For 7 crystals of space group Pmmm, the table gives density, formation energy and volume per atom. The values come from r2SCAN+rVV10 calculations that I run in the unnamed plane-wave code. No calculation goes into the mean atomic mass. The formula fixes it.

```
crystal,density (g/cm³),mean atomic mass (u),formation energy (eV/atom),volume per atom (Å³)
Ni2CuSn,9.7,74.9,-0.08,12.8
Sc3AlN4,4.3,27.2,-1.99,10.6
Sc3GaN4,5.0,32.6,-1.72,10.9
ZrHf3N4,12.2,85.3,-1.99,11.6
ZrHfGe2O8,6.8,45.2,-2.70,11.1
Co2PtRuSi8,6.4,53.2,-0.40,13.8
Sc3InN4,5.5,38.2,-1.68,11.6
```

Co2PtRuSi8 has the largest volume per atom in the table, 13.8 Å³, and Sc3AlN4 the smallest, 10.6 Å³. The volume per atom and the mean atomic mass mostly go together. A larger volume per atom usually comes with a higher mean atomic mass. Against this tendency, Co2PtRuSi8 has a larger volume per atom than ZrHf3N4 (13.8 Å³ against 11.6 Å³) and yet a lower mean atomic mass (53.2 u against 85.3 u). The mean volume per atom is 11.2 Å³ among the crystals that contain nitrogen (there are 4) and 12.6 Å³ among the others.